The table below gives the mean nearest-neighbour distance and band gap of 9 crystals of space group Fm-3m that contain fluorine, calculated with LDA in VASP 6.6.1. Unlike the other columns, the mean atomic mass is taken from the formula, not calculated.

```
crystal    mean nearest-neighbour distance (Å)  mean atomic mass (u)  band gap (eV)
K2SiF6                                    1.93                  24.5            7.8
Cs2TlNiF6                                 2.19                  64.3            0.0
Cs2NaScF6                                 2.24                  44.8            7.1
Cs2NaYF6                                  2.35                  49.2            7.4
CsInF3                                    2.35                  60.9            2.4
Cs2InTlF6                                 2.35                  69.9            3.6
Cs2RbYF6                                  2.41                  55.4            6.3
CsTlF3                                    2.42                  78.9            1.6
Cs2InBiF6                                 2.48                  70.4            1.4
```

As a rule, the mean nearest-neighbour distance is larger where the mean atomic mass is higher, though the trend is not strict. Compare Cs2TlNiF6 with Cs2NaYF6: the mean atomic mass is 64.3 u for Cs2TlNiF6 and 49.2 u for Cs2NaYF6, so Cs2TlNiF6 has the higher mean atomic mass. Its mean nearest-neighbour distance, however, is smaller, 2.19 Å against 2.35 Å. Cs2InTlF6 and Cs2RbYF6 also run against the tendency: Cs2InTlF6 has the higher mean atomic mass (69.9 u against 55.4 u), yet its mean nearest-neighbour distance is smaller (2.35 Å against 2.41 Å). The largest mean nearest-neighbour distance in the table belongs to Cs2InBiF6, at 2.48 Å, and the smallest to K2SiF6, at 1.93 Å.

These results say nothing about whether each crystal can actually be made. Some are known only from calculations.